In the table below, 9 crystals that contain manganese are listed together with their net spin moment per atom, density and mean nearest-neighbour distance, which were calculated with TPSS using VASP.

| crystal | net moment per atom (μB) | density (g/cm³) | mean nearest-neighbour distance (Å) |
|---|---|---|---|
| YMn6Ge4Sn2 (P-6m2) | 0.92 | 8.0 | 2.63 |
| MnCoPdPt (P4mm) | 1.39 | 12.7 | 2.52 |
| MnSe (I-4m2) | 0.00 | 4.5 | 2.52 |
| MnGaPd2 (Heusler) | 1.03 | 9.7 | 2.66 |
| Mg2Mn2N (P4/mmm) | 0.00 | 4.1 | 2.20 |
| YMn6Ge6 (P6/mmm) | 0.89 | 7.8 | 2.52 |
| MnFeCoPt (P4mm) | 2.21 | 11.7 | 2.51 |
| Mn2CoPd (P4/mmm) | 2.28 | 8.7 | 2.54 |
| MnZn3 (Cu3Au type) | 0.65 | 7.9 | 2.65 |

A mean net spin moment per atom of 1.96 μB is found for the 3 crystals that contain cobalt, compared with 0.58 μB for the rest. For most entries, a higher density is accompanied by a larger net spin moment per atom. An exception is found in MnCoPdPt and Mn2CoPd: MnCoPdPt has the higher density of the two (12.7 g/cm³ against 8.7 g/cm³), yet its net spin moment per atom is smaller than that of Mn2CoPd (1.39 μB against 2.28 μB).